# Defect formation energy and maximum shift of a host atom for a set of point defects in crystals that contain aluminium

The table below lists the defect formation energy and maximum shift of a host atom of 17 point defects in crystals that contain aluminium, all calculated with r2SCAN in VASP.

| crystal | crystal structure | defect | defect formation energy (eV) | max. shift of a host atom (Å) |
|---|---|---|---|---|
| MnAl2O4 | spinel | Al vacancy, cell of 27 atoms | 8.250 | 0.36 |
| AlGa4In3P8 | Pm | P vacancy (site 2 of 8), cell of 31 atoms | 4.052 | 0.53 |
| Sc5AlN6 | P2/m | Sc vacancy (site 2 of 3), cell of 23 atoms | 10.341 | 0.11 |
| Al3Sn | I4/mmm | Al vacancy (site 2 of 2), cell of 31 atoms | -0.101 | 0.20 |
| Al3InN4 | P-43m | Al-on-In antisite, cell of 32 atoms | -3.412 | 0.20 |
| AlIr | CsCl type | Al-on-Ir antisite, cell of 32 atoms | 4.333 | 0.05 |
| Y3AlN4 | P-43m | F interstitial, cell of 33 atoms | -4.593 | 2.13 |
| Al2GaAs3 | P3m1 | As vacancy (next to 3 Al and 1 Ga), cell of 23 atoms | 4.243 | 0.57 |
| YAlO3 | Imma | Al-on-Y antisite, cell of 40 atoms | 3.968 | 0.54 |
| Ti3AlN4 | P-43m | Al vacancy, cell of 31 atoms | 1.961 | 0.30 |
| MgAl4CdO8 | F-43m | Mg-on-Al antisite, cell of 28 atoms | 3.369 | 0.16 |
| AlRu | CsCl type | Ru-on-Al antisite, cell of 32 atoms | 3.982 | 0.02 |
| GaAlP2 | R3m | Al-on-P antisite (next to 3 Ga and 1 P), cell of 28 atoms | 2.177 | 0.16 |
| Al5Ni4Cu | P4/m | Al-on-Ni antisite, cell of 30 atoms | 1.813 | 0.13 |
| Al2AsP | R3m | Al vacancy (next to 1 As and 3 P), cell of 27 atoms | 5.210 | 0.18 |
| TiTaAl12Mo2 | I4/mmm | Ta-on-Mo antisite, cell of 32 atoms | -0.225 | 0.02 |
| AlGa5As6 | P3m1 | Ga vacancy (site 2 of 5), cell of 35 atoms | 3.794 | 0.19 |

Grouping the crystals gives the following means for the maximum shift of a host atom: 0.68 Å for the 4 that contain nitrogen, and 0.24 Å for the remainder. For this set of crystals, the defect formation energy neither rises nor falls in any recognisable way with the maximum shift of a host atom. All defects here are neutral, and their energies refer to atoms exchanged with the pure elements.